Computed lattice parameters a of crystals of space group P6_3mc that contain selenium

The lattice parameters a shown here for 13 crystals of space group P6_3mc that contain selenium were obtained by calculation, with Stillinger-Weber as the method and LAMMPS as the program. Unlike the other columns, the mean atomic mass needs no calculation beyond the chemical formula.

| crystal | a (Å) | mean atomic mass (u) |
|---|---|---|
| Zn3SeS2 | 3.893 | 56.5 |
| Zn2SeS | 3.915 | 60.4 |
| Zn3Se2S | 3.943 | 64.4 |
| ZnSe | 4.009 | 72.2 |
| Zn2CdSe3 | 4.104 | 80.0 |
| ZnHgSe2 | 4.145 | 106.0 |
| ZnCdSe2 | 4.147 | 83.9 |
| Cd2SeS | 4.200 | 84.0 |
| Hg2SeS | 4.217 | 128.1 |
| HgCdSe2 | 4.289 | 117.7 |
| Cd3TeSe2 | 4.373 | 103.8 |
| Hg3TeSe2 | 4.387 | 147.9 |
| Cd2TeSe | 4.424 | 107.8 |

There is a tendency here: where the lattice parameter a is larger, the mean atomic mass is mostly higher as well. Cd2SeS does not fit this tendency: its lattice parameter a is larger than that of ZnHgSe2 (4.200 Å against 4.145 Å), yet its mean atomic mass is lower (84.0 u against 106.0 u). Grouping by whether they contain tellurium, we find a mean lattice parameter a of 4.395 Å for the 3 that do and 4.086 Å for those that do not. With one element exchanged for its heavier group partner each time, the lattice parameter a goes up throughout: Zn2SeS 3.915 Å, Cd2SeS 4.200 Å, Hg2SeS 4.217 Å. Cd2SeS and Hg2SeS have nearly the same lattice parameter a, 4.200 Å and 4.217 Å, yet their mean atomic masses differ clearly: 84.0 u against 128.1 u.